These are my PBEsol results from the unnamed code for 15 films that contain cobalt, listing the maximum atomic spin moment and density of states near the Fermi level of each.

| crystal | crystal structure | film | max. spin moment of an atom (μB) | DOS within 0.2 eV of the Fermi level (states/eV per atom) |
|---|---|---|---|---|
| AlCoCu3(100) | – | 7 Å, Al at the surface | 1.233 | 0.571 |
| CoNiRh2(100) | – | 8 Å, Ni at the surface | 1.889 | 1.530 |
| Fe2Co3Ge(10-10) | P-3m1 | 6.9 Å | 2.972 | 0.700 |
| CoRh(100) | C2/m | 16.6 Å | 1.884 | 1.382 |
| Fe3CoNi3(100) | Imm2 | 4.9 Å | 2.896 | 1.226 |
| FeCo5(11-20) | P-6m2 | 3.7 Å | 2.885 | 1.198 |
| CoNiAg4Sn2(100) | – | 9 Å, Co at the surface | 1.282 | 0.771 |
| Fe2CoNi2(110) | I4/mmm | 7.0 Å | 2.869 | 1.163 |
| CoNiCu(110) | I4mm | 8.7 Å | 1.863 | 0.998 |
| AlCo2(11-20) | P-3m1 | 4.0 Å | 1.429 | 1.334 |
| Mn3Co3H2F10(100) | – | 10 Å, H at the surface | 4.152 | 0.475 |
| Co2Pd4Si3(010) | Amm2 | 5.2 Å | 0.855 | 0.708 |
| CoCuAg2(010) | C2/m | 6.7 Å | 1.751 | 0.831 |
| Ti2Co(100) | I4/mmm | 11.8 Å | 0.574 | 1.162 |
| CoPt3(111) | – | 11 Å, Co at the surface | 2.047 | 1.456 |

The maximum atomic spin moment tells you little about the density of states near the Fermi level in this table. I don't see a consistent pattern. The density of states near the Fermi level ranges from 0.475 states/eV per atom for Mn3Co3H2F10(100) up to 1.530 states/eV per atom for CoNiRh2(100). CoNiRh2(100) and CoNiCu(110) have nearly the same maximum atomic spin moment (1.889 μB and 1.863 μB), but their density of states near the Fermi level differs clearly: 1.530 states/eV per atom against 0.998 states/eV per atom.